Computed maximum atomic spin moment and density of states near the Fermi level for a set of crystals of space group C2/m that contain platinum

Listed: maximum atomic spin moment and density of states near the Fermi level of 7 crystals of space group C2/m that contain platinum. All values were calculated with WC in FLEUR MaX-R8.1. Relaxation of the structures had been done with PBEsol in advance.

```
crystal  max. spin moment of an atom (μB)  DOS within 0.2 eV of the Fermi level (states/eV per atom)
Ni7Pt                                 0.7                                                       1.56
Ni2PdPt                               0.8                                                       1.47
FePt3                                 3.0                                                       1.07
Co2PdPt                               1.9                                                       1.07
Co2NiPt                               1.8                                                       1.05
Mn2PdPt                               3.6                                                       0.93
Fe2PdPt                               2.9                                                       0.82
```

As a rule, the maximum atomic spin moment falls as the density of states near the Fermi level rises in this table. An exception is FePt3: its density of states near the Fermi level is higher than that of Co2NiPt (1.07 states/eV per atom against 1.05 states/eV per atom), yet its maximum atomic spin moment is larger (3.0 μB against 1.8 μB). A clear difference in the maximum atomic spin moment (3.0 μB against 1.8 μB) is found between FePt3 and Co2NiPt, despite almost equal densities of states near the Fermi level (1.07 states/eV per atom against 1.05 states/eV per atom).